## Band gap and ionisation energy across a set of films that contain indium

The table gives calculated values of the band gap and ionisation energy for 7 films that contain indium. The calculations were done in VASP with PBEsol+D3(BJ). The crystal structures used here had been relaxed beforehand with a different method, PBEsol.

```
crystal             crystal structure    film  band gap (eV)  ionisation energy (eV)
AlGaInP3(11-20)                  P3m1   4.0 Å           1.91                    5.68
InBAsP(11-20)                    P3m1   3.7 Å           1.01                    5.38
AlGa3In2As6(10-10)               P31m  12.3 Å           0.99                    4.98
InCu3O2(0001)                    R-3m   6.5 Å           0.89                    4.78
InB2P3(100)                      Imm2   6.8 Å           0.64                    5.32
Al3InSb3As(11-20)                 R3m  17.3 Å           0.44                    4.71
GaInBiAs(11-20)                   R3m  11.0 Å           0.32                    4.40
```

Among these crystals, the band gap is largest for AlGaInP3(11-20) (1.91 eV) and smallest for GaInBiAs(11-20) (0.32 eV). On the whole, the ionisation energy tends to be higher where the band gap is larger. AlGa3In2As6(10-10) departs from this tendency: its band gap is larger than that of InB2P3(100) (0.99 eV against 0.64 eV), yet its ionisation energy is lower (4.98 eV against 5.32 eV). If the table is split, the 3 crystals that contain phosphorus give a mean band gap of 1.19 eV, and the remaining crystals give 0.66 eV.